**Crystals that contain mercury: formation energy and minimum direct gap**

This table lists 8 crystals that contain mercury. For each one it gives the formation energy and minimum direct gap. All values were calculated with PBEsol in GPAW.

| crystal | structure | formation energy (eV/atom) | minimum direct gap (eV) |
|---|---|---|---|
| Zn3Cd2HgTe6 | P3m1 | -0.32 | 0.375 |
| Zn2HgSe3 | Imm2 | -0.51 | 0.336 |
| Hg2Pb2Te3Se | Pm | -0.23 | 0.271 |
| CdHgSnSe2S2 | C2 | -0.38 | 0.774 |
| Zn2CdHgTe4 | I-4 | -0.34 | 0.525 |
| Mg5HgTe5S | Cm | -0.79 | 1.494 |
| Al2HgTe4 | I-4 | -0.34 | 1.217 |
| Mg3HgSeS3 | Pm | -1.09 | 1.357 |

Now compare the minimum direct gap with the formation energy. A larger minimum direct gap mostly comes with a lower formation energy. The trend isn't perfect. Compare Al2HgTe4 with Zn2HgSe3. Minimum direct gap: 1.217 eV and 0.336 eV. Formation energy: -0.34 eV/atom and -0.51 eV/atom. So Al2HgTe4 has the larger minimum direct gap, but its formation energy is higher. Which crystal has the highest formation energy? That's Hg2Pb2Te3Se, at -0.23 eV/atom. The lowest belongs to Mg3HgSeS3, at -1.09 eV/atom. Mean formation energy: -0.75 eV/atom for the 3 crystals that contain sulfur, -0.35 eV/atom for the others.